Results for crystals of three elements: transverse speed of sound, mean nearest-neighbour distance and minimum optical phonon frequency

We calculated the transverse speed of sound, mean nearest-neighbour distance and minimum optical phonon frequency of 13 crystals of three elements with PBEsol, using the unnamed plane-wave code, and collect the values below. No calculation was needed for the mean atomic mass, which follows from the formula.

| crystal | structure | mean atomic mass (u) | transverse speed of sound (km/s) | mean nearest-neighbour distance (Å) | min. optical phonon at Γ (cm⁻¹) |
|---|---|---|---|---|---|
| InPd6Sn | Fm-3m | 109.0 | 2.146 | 2.8081 | 49.85 |
| Ti2NbPt | Heusler | 95.9 | 2.703 | 2.7208 | 167.80 |
| TiCu4Pt | F-43m | 82.9 | 2.658 | 2.5001 | 78.54 |
| TaGeC2 | R3m | 69.4 | 3.104 | 2.0202 | 92.86 |
| PdSiGe | I-4m2 | 69.0 | 1.235 | 2.5956 | 126.36 |
| ZrNi4Cu | F-43m | 64.9 | 3.267 | 2.4703 | 116.78 |
| CrWSi4 | C2/m | 58.0 | 4.945 | 2.5240 | 190.80 |
| TiAlCu2 | P4mm | 50.5 | 2.702 | 2.5281 | 178.08 |
| TaVB4 | Pmma | 45.9 | 5.042 | 1.9359 | 128.60 |
| Al5FeCu4 | P4/mmm | 44.5 | 3.164 | 2.5160 | 84.75 |
| Ti2NbAl5 | P4/mmm | 40.4 | 4.383 | 2.7633 | 131.96 |
| TiNbAl6 | Cmmm | 37.8 | 5.038 | 2.6907 | 129.19 |
| TiAlN2 | P-4m2 | 25.7 | 4.695 | 1.9295 | 250.97 |

- TaVB4 reaches the highest transverse speed of sound in the table (5.042 km/s), while PdSiGe has the lowest (1.235 km/s).
- In most pairs of crystals, the one with the higher mean atomic mass has the lower transverse speed of sound.
- An exception appears between Ti2NbPt (mean atomic mass 95.9 u, transverse speed of sound 2.703 km/s) and PdSiGe (mean atomic mass 69.0 u, transverse speed of sound 1.235 km/s). The mean atomic mass is higher for Ti2NbPt, but its transverse speed of sound is higher.
- Another exception appears for CrWSi4 and Al5FeCu4. The mean atomic mass of CrWSi4 is higher (58.0 u against 44.5 u), while its transverse speed of sound of 4.945 km/s is higher than the 3.164 km/s of Al5FeCu4.
- A similar mean atomic mass does not guarantee a similar transverse speed of sound. TaGeC2 and PdSiGe have mean atomic masses of 69.4 u and 69.0 u but transverse speeds of sound of 3.104 km/s and 1.235 km/s.